## Crystals that contain lanthanum: volume per atom, elastic constant C33, Young's modulus and density

Below are 10 crystals that contain lanthanum. For each, volume per atom, elastic constant C33, Young's modulus and density were computed with CHGNet 0.3.0 in the chgnet package.

| crystal | volume per atom (Å³) | C33 (GPa) | Young's modulus (GPa) | density (g/cm³) |
|---|---|---|---|---|
| La2TiNiO6 (P4/mmm) | 12.21 | 262 | 142.68 | 6.535 |
| La2O3 (P-3m1) | 16.69 | 134 | 49.52 | 6.483 |
| La3Al2FeO9 (P4/mmm) | 11.48 | 278 | 224.86 | 6.468 |
| La2AlRuO6 (P4/mmm) | 11.92 | 264 | 110.70 | 6.991 |
| La2CdNiO6 (R-3) | 12.92 | 185 | 89.24 | 7.006 |
| La2TiFeO6 (P4/mmm) | 12.41 | 268 | 156.88 | 6.390 |
| LaFe2BiO6 (R3) | 12.70 | 105 | 106.44 | 7.267 |
| LaScFeBiO6 (R3) | 13.27 | 100 | 117.52 | 6.815 |
| K2La2V3O10 (I4/mmm) | 13.32 | 81 | 73.40 | 4.903 |
| La2CoO4 (I4/mmm) | 14.62 | 154 | 95.32 | 6.503 |

Where the elastic constant C33 is higher, the volume per atom is mostly smaller. Exceptions exist. Take La2O3: its elastic constant C33, 134 GPa, is higher than that of LaScFeBiO6, 100 GPa. Yet its volume per atom, 16.69 Å³, is larger than that of LaScFeBiO6, 13.27 Å³. Compare also La2CoO4 and LaFe2BiO6. La2CoO4 has the higher elastic constant C33: 154 GPa, while LaFe2BiO6 has 105 GPa. Its volume per atom is nevertheless larger: 14.62 Å³, while LaFe2BiO6 has 12.70 Å³. The highest elastic constant C33 belongs to La3Al2FeO9 (278 GPa), and the lowest elastic constant C33 to K2La2V3O10 (81 GPa).